Chlorine-doped crystals: distance to the site's neighbours and substitution energy

Below are distance to the site's neighbours and substitution energy of 17 chlorine-doped crystals. All values were calculated in VASP with PBE+D3(BJ).

| crystal | crystal structure | defect | mean distance to neighbours (Å) | substitution energy (eV) |
|---|---|---|---|---|
| NbSeS | P-6m2 | Cl-doped, cell of 24 atoms | 2.560 | -1.1 |
| HfTe2 | CdI2 type | Cl-doped, cell of 27 atoms | 2.677 | -1.0 |
| TiIN | Pmmn | Cl-doped, cell of 24 atoms | 2.485 | -0.8 |
| BiSb3Te6 | R3m | Cl-doped, cell of 30 atoms | 2.974 | -0.4 |
| Sb4Te3S3 | Cm | Cl-doped, cell of 30 atoms | 2.929 | -0.3 |
| Ru2I3Br3 | Amm2 | Cl-doped, cell of 32 atoms | 2.373 | -0.3 |
| ZrSnSe3S | P3m1 | Cl-doped, cell of 24 atoms | 2.703 | -0.2 |
| Sb2Te2S | R3m | Cl-doped, cell of 35 atoms | 2.979 | -0.2 |
| Zr2Pt3Se8S2 | P-3m1 | Cl-doped, cell of 45 atoms | 2.720 | -0.2 |
| RuBr3 | P6_3/mcm | Cl-doped, cell of 24 atoms | 2.370 | -0.2 |
| Hf3SeS5 | P3m1 | Cl-doped, cell of 36 atoms | 2.641 | 0.0 |
| BiSbTe2S | R3m | Cl-doped, cell of 35 atoms | 3.082 | 0.0 |
| Se | P3_221 | Cl-doped, cell of 27 atoms | 2.844 | 0.3 |
| SbSI | Pnma | Cl-doped, cell of 24 atoms | 2.849 | 0.5 |
| Pt2Se3S | P3m1 | Cl-doped, cell of 24 atoms | 2.593 | 0.5 |
| WSe2 | P6_3/mmc | Cl-doped, cell of 24 atoms | 2.504 | 1.0 |
| MoS2 | P6_3/mmc | Cl-doped, +1.5% biaxial strain in the (0001) plane, cell of 24 atoms | 2.521 | 1.2 |

Of all entries, Cl-doped MoS2 has the highest substitution energy and Cl-doped NbSeS the lowest substitution energy, at 1.2 eV and -1.1 eV. Across the table, substitution energy and distance to the site's neighbours vary without a clear relation. Only neutral defects are considered, and atoms are exchanged with the pure elements.